Calculated distance to the site's neighbours and change in volume per atom of fluorine-doped crystals

Runs with PBE in Quantum ESPRESSO 7.5 give the distance to the site's neighbours and change in volume per atom of 8 fluorine-doped crystals shown below.

```
crystal,crystal structure,defect,mean distance to neighbours (Å),change in volume (%)
Ag2PdP2O7,C2/c,"F-doped, cell of 24 atoms",1.85,3.8
ScGa2InO6,P-3m1,"F-doped, cell of 30 atoms",2.27,2.1
SrGePbO4,P2_12_12_1,"F-doped, cell of 28 atoms",2.34,1.6
BaSr2Ti3O9,P-3m1,"F-doped, cell of 30 atoms",2.21,1.2
BaReO3,cubic perovskite,"F-doped, cell of 40 atoms",2.19,1.0
LiTiO2,P4/mmm,"F-doped, cell of 32 atoms",2.18,1.0
Ta2Pb2O7,Fd-3m,"F-doped, cell of 44 atoms",2.44,0.3
PbTiO3,P4mm,"F-doped, cell of 30 atoms",2.12,-0.4
```

The distance to the site's neighbours ranges from 1.85 Å for F-doped Ag2PdP2O7 to 2.44 Å for F-doped Ta2Pb2O7. Knowing the change in volume per atom of a crystal here says little about its distance to the site's neighbours. Splitting the table gives a mean distance to the site's neighbours of 2.30 Å for the 3 crystals that contain lead and 2.14 Å for the rest.